Collected here are the band gap and formation energy of 11 crystals that contain oxygen. None of the values is taken from experiment, since each was obtained in a PBEsol calculation with GPAW 26.7.0.

| crystal | band gap (eV) | formation energy (eV/atom) |
|---|---|---|
| MnGeO3 (R3c) | 0.00 | -1.4720 |
| InPbO3 (cubic perovskite) | 0.00 | -0.9147 |
| HfNb2VO8 (Pmmm) | 0.00 | -2.7582 |
| Zn2CdSnO4 (Imm2) | 0.66 | -1.0350 |
| KCdHCO3 (P-6m2) | 1.31 | -1.2364 |
| TaV3O10 (P1) | 1.78 | -2.3761 |
| MgZnO2 (Pmmm) | 2.11 | -2.0663 |
| LuGaO3 (P6_3/mmc) | 2.11 | -2.7478 |
| ZrSn2Pb3O9 (Cm) | 2.97 | -1.8383 |
| NaNO3 (R-3c) | 3.06 | -1.0515 |
| CO2 (P6_222) | 6.25 | -0.7223 |

The values of formation energy give no useful indication of the band gap within this set of crystals.